### Crystals of three elements: band gaps

We calculated the band gaps of 13 crystals of three elements with RPBE+D3, using VASP. The table collects the results. The geometries come from an earlier relaxation with PBE, not from the method used for the values. Unlike the other columns, the mean atomic mass is taken from the formula alone.

```
crystal,mean atomic mass (u),band gap (eV)
Au9HgSn2 (C2),184,0.00
BeAu4Se6 (R-3m),116,0.00
La2BiO2 (I4/mmm),104,0.00
BeAu4S6 (R-3m),90,0.00
Cd5Se2S3 (Cm),82,0.91
BeAu4O6 (R-3m),81,0.42
In4SeS3 (Pm),79,1.42
KAgBr2 (P4/mmm),77,0.91
KLiBr2 (P4/mmm),51,3.18
ZnGeO3 (R-3),37,2.18
CuSi2P3 (P3m1),35,0.00
Si2GeN4 (P2_1/m),26,3.44
Na2CO3 (P6_3/mmc),18,3.45
```

Crystals with a higher mean atomic mass mostly have a smaller band gap. Compare Cd5Se2S3 and CuSi2P3. The mean atomic mass of Cd5Se2S3 is higher, 82 u against 35 u, but its band gap is larger: 0.91 eV against 0.00 eV. If we group by whether the crystals contain gold, the 4 that do average 0.10 eV in band gap, and the others 1.72 eV.